This table collects calculated maximum shift of a host atom and outward shift of the neighbours for 8 point defects in crystals that contain gallium. The calculations used PET-OMat-S and were carried out in UPET.

```
crystal	crystal structure	defect	max. shift of a host atom (Å)	mean outward shift of neighbours (Å)
Ga6Sb2AsP3	Pm	As-on-P antisite (site 2 of 3), cell of 24 atoms	0.07	0.1
AlGaIn2P4	P3m1	Al-on-P antisite (next to 1 Al and 3 In), cell of 32 atoms	0.27	0.1
GaAs	zinc blende	Ga-on-As antisite, cell of 54 atoms	0.03	0.0
AlGa2N3	P6_3mc	Ga vacancy (site 2 of 2), cell of 47 atoms	0.18	0.2
Al4Ga2PN5	P3m1	P-on-Al antisite (site 4 of 4), cell of 36 atoms	0.54	0.1
Ga4Se3S	–	Se-on-Ga antisite (site 4 of 4), sheet, cell of 32 atoms	0.54	0.3
GaIn2P3	I-4m2	Ga-on-P antisite (next to 2 Ga and 2 In), −1% biaxial strain in the (001) plane, cell of 30 atoms	0.17	0.1
GaAlN2	Cm	N vacancy (site 2 of 6), cell of 35 atoms	0.11	0.0
```

The outward shift of the neighbours mostly increases along with the maximum shift of a host atom, with some exceptions. The tendency does not hold for the P-on-Al antisite in Al4Ga2PN5 and the Ga vacancy in AlGa2N3. Although the P-on-Al antisite in Al4Ga2PN5 has a larger maximum shift of a host atom (0.54 Å against 0.18 Å), its outward shift of the neighbours is smaller (0.1 Å against 0.2 Å).